Minimum optical phonon frequency, minimum direct gap and mean nearest-neighbour distance across a set of crystals of two elements

The entries of the following table give the minimum optical phonon frequency, minimum direct gap and mean nearest-neighbour distance of 11 crystals of two elements, as computed with r2SCAN+rVV10 in VASP 6.6.1.

| crystal | structure | min. optical phonon at Γ (cm⁻¹) | minimum direct gap (eV) | mean nearest-neighbour distance (Å) |
|---|---|---|---|---|
| AuI | P4_2/ncm | 18 | 2.04 | 2.63 |
| B2Se3 | R-3c | 32 | 1.23 | 1.96 |
| Bi2Se3 | R-3m | 40 | 0.59 | 2.90 |
| SnTe | R3m | 45 | 0.28 | 3.07 |
| B2S3 | R-3c | 47 | 1.53 | 1.82 |
| CO | P2_13 | 49 | 6.34 | 1.14 |
| CO2 | Cmce | 70 | 7.77 | 1.17 |
| SrO | P4/nmm | 129 | 4.21 | 2.45 |
| SnS2 | CdI2 type | 211 | 2.22 | 2.57 |
| SrF2 | fluorite | 236 | 7.59 | 2.50 |
| CaF2 | fluorite | 280 | 8.18 | 2.35 |

Among all entries, the largest minimum direct gap is found for CaF2 and the smallest minimum direct gap for SnTe, with values of 8.18 eV and 0.28 eV respectively. On the whole, the minimum direct gap follows the minimum optical phonon frequency, with crystals of higher minimum optical phonon frequency mostly showing a larger minimum direct gap. The trend does not hold for every pair. For SnTe the minimum optical phonon frequency is 45 cm⁻¹, higher than the 18 cm⁻¹ of AuI, but the minimum direct gap of SnTe is 0.28 eV, which is smaller than the 2.04 eV found for AuI. The 3 crystals that contain oxygen have a mean minimum direct gap of 6.11 eV, while the mean for the remaining crystals is 2.96 eV.